This table brings together the maximum atomic spin moment and degree of spin polarisation near the Fermi level of 9 crystals of four elements. The numbers come from calculations with LDA in CP2K 2026.2. The geometries used here come from an earlier relaxation with PBEsol.

| crystal | structure | max. spin moment of an atom (μB) | degree of spin polarisation (%) |
|---|---|---|---|
| TiIn2CoN4 | P-6m2 | 1.9 | 59 |
| Mn2GaCo4Ge | R-3m | 3.1 | 78 |
| Ti2MnCuO6 | R3 | 3.7 | 99 |
| La2FeP2Se | P-6m2 | 3.4 | 100 |
| V3CoNi3Si | Pm | 0.4 | 12 |
| La2TiFeO6 | R-3 | 3.7 | 100 |
| CoCu2SnS4 | I-42m | 1.9 | 56 |
| KMnCu3S4 | P-43m | 2.9 | 100 |
| VTl2CS | P-6m2 | 0.9 | 58 |

For the 3 entries that contain manganese, the mean maximum atomic spin moment comes to 3.2 μB, while the remaining crystals average 2.0 μB. The degree of spin polarisation near the Fermi level and the maximum atomic spin moment follow each other fairly well. A higher degree of spin polarisation near the Fermi level usually means a larger maximum atomic spin moment. Not every crystal fits, though. KMnCu3S4 has a degree of spin polarisation near the Fermi level of 100 % against 99 % for Ti2MnCuO6, but its maximum atomic spin moment, at 2.9 μB, is smaller than the 3.7 μB of Ti2MnCuO6.